This table collects the calculated density and maximum zone-centre phonon frequency without LO shift of 8 crystals that contain silicon. All values come from PET-OMAD-S calculations carried out in UPET.

```
crystal    structure  density (g/cm³)  max. phonon at Γ, no LO shift (cm⁻¹)
PdSi2       fluorite             5.67                                259.27
LaMg4Si3      P4/mmm             3.17                                415.43
Hf3SiCN3        P4mm            11.36                                641.51
TiTaSiC          R3m             8.45                                688.51
ZrSi3Ge3C       Pmm2             4.33                                697.40
Si3GeC2         Imm2             3.83                                751.07
WMoSi2C4        P3m1             6.96                                791.38
WSi2GeO8          Pm             6.76                                884.29
```

Of the crystals listed, WSi2GeO8 has the highest maximum zone-centre phonon frequency without LO shift (884.29 cm⁻¹) and PdSi2 the lowest maximum zone-centre phonon frequency without LO shift (259.27 cm⁻¹). Judged from this table, maximum zone-centre phonon frequency without LO shift and density are not related in any obvious manner.

Averaged over the 3 crystals that contain germanium, the maximum zone-centre phonon frequency without LO shift is 777.59 cm⁻¹. For the others the mean is 559.22 cm⁻¹. The maximum zone-centre phonon frequency without LO shift of TiTaSiC, 688.51 cm⁻¹, is close to that of ZrSi3Ge3C, 697.40 cm⁻¹. Their densities, however, are 8.45 g/cm³ and 4.33 g/cm³.